## The density, volume per atom and band gap of crystals of two elements

In the following table I have gathered the density, volume per atom and band gap of 12 crystals of two elements, which were obtained from PBE+D2 calculations carried out in ABINIT. It should be said that the mean atomic mass does not come from the calculations but simply from the formula of each crystal.

\begin{tabular}{lrrrrr}
\hline
crystal & structure & density (g/cm³) & mean atomic mass (u) & volume per atom (Å³) & band gap (eV) \\
\hline
ZrCl4 & P2/c & 2.7 & 47 & 28.23 & 3.55 \\
GaN & rock salt & 7.3 & 42 & 9.58 & 0.49 \\
MgO & rock salt & 3.6 & 20 & 9.25 & 4.87 \\
GaP & wurtzite & 4.2 & 50 & 19.86 & 1.41 \\
InSe & P6\_3/mmc & 5.7 & 97 & 28.45 & 0.72 \\
Rb2Se & antifluorite & 3.3 & 83 & 42.37 & 1.88 \\
InTe & P6\_3/mmc & 5.9 & 121 & 34.36 & 0.29 \\
BeSe & wurtzite & 4.3 & 44 & 17.07 & 3.26 \\
Rb2Te & antifluorite & 3.3 & 100 & 50.16 & 1.98 \\
MoTe2 & R3m & 7.6 & 117 & 25.42 & 0.69 \\
CaS & rock salt & 2.6 & 36 & 22.89 & 2.35 \\
BeTe & wurtzite & 5.1 & 68 & 22.20 & 2.18 \\
\hline
\end{tabular}

The band gap and the density appear to be inversely linked, since a larger band gap generally comes with a lower density in this set. When BeSe and Rb2Se are compared, the tendency is reversed: BeSe has the larger band gap, 3.26 eV against 1.88 eV, yet its density is higher, 4.3 g/cm³ against 3.3 g/cm³. The two ends of the range of band gap are MgO, with the largest band gap of 4.87 eV, and InTe, with the smallest band gap of 0.29 eV. In general, PBE+D2 underestimates band gaps relative to measured values.